Maximum shift of a host atom and gap between filled and empty levels for a set of oxygen vacancies

For 10 oxygen vacancies, the table gives maximum shift of a host atom and gap between filled and empty levels. The values come from PBEsol calculations run in VASP.

```
crystal    crystal structure                                               defect  max. shift of a host atom (Å)  gap between filled and empty levels (eV)
TaSbO5                  Amm2           O vacancy (next to 2 Sb), cell of 27 atoms                            0.6                                      1.30
ZnSiO3                   R32            O vacancy (4-fold site), cell of 39 atoms                            0.6                                      2.77
Al3InO6                   R3            O vacancy (4-fold site), cell of 39 atoms                            0.5                                      2.65
W3MoO12                   P4            O vacancy (site 5 of 6), cell of 31 atoms                            0.5                                      0.00
SnO2                  P3_221                          O vacancy, cell of 26 atoms                            0.4                                      1.94
LiNbO3                   R-3                          O vacancy, cell of 39 atoms                            0.3                                      0.90
AlInCu2O4              P-3m1           O vacancy (next to 1 Cu), cell of 31 atoms                            0.2                                      1.41
Hf2SiGeO8                I-4           O vacancy (next to 1 Si), cell of 23 atoms                            0.2                                      2.44
MgZnSi2O6                 R3  O vacancy (next to 1 Mg and 2 Si), cell of 39 atoms                            0.2                                      2.90
ScInO3                   R3m            O vacancy (site 1 of 3), cell of 34 atoms                            0.0                                      0.76
```

The largest gap between filled and empty levels in the table belongs to the O vacancy in MgZnSi2O6, at 2.90 eV, and the smallest to the O vacancy in W3MoO12, at 0.00 eV. Sorting the table by maximum shift of a host atom leaves the gap between filled and empty levels without any clear pattern. Split by whether they contain silicon, the crystals differ in mean gap between filled and empty levels: 2.70 eV for those 3, 1.28 eV for the others.